# Table of transverse speed of sound and volume per atom: crystals that contain arsenic

For 9 crystals that contain arsenic, transverse speed of sound and volume per atom were calculated with PET-OMAD-S, using UPET 0.3.1. The table gives the results.

```
crystal        structure  transverse speed of sound (km/s)  volume per atom (Å³)
B12BiSb2As3P6         Pm                             4.423                13.567
Ga7Sb3As2P2           P1                             2.591                24.106
Ga4As3N            P-43m                             2.869                19.398
GaIn5As2P4            P1                             2.429                25.331
Ba2Mg4Sb3As           Cm                             2.375                30.306
AlGaIn2AsP3           Cm                             2.753                23.340
Sn4Sb3As           Pm-3m                             1.950                27.018
Al3SbAs2            P3m1                             2.889                24.873
Al2In2SbAs3         Fmm2                             2.385                26.874
```

The table shows a tendency: a larger volume per atom goes mostly with a lower transverse speed of sound. Al3SbAs2 and AlGaIn2AsP3 go against this. Al3SbAs2 has the larger volume per atom (24.873 Å³ against 23.340 Å³), yet its transverse speed of sound is higher: 2.889 km/s against 2.753 km/s. Ba2Mg4Sb3As has the largest volume per atom in the table, 30.306 Å³. B12BiSb2As3P6 has the smallest, 13.567 Å³.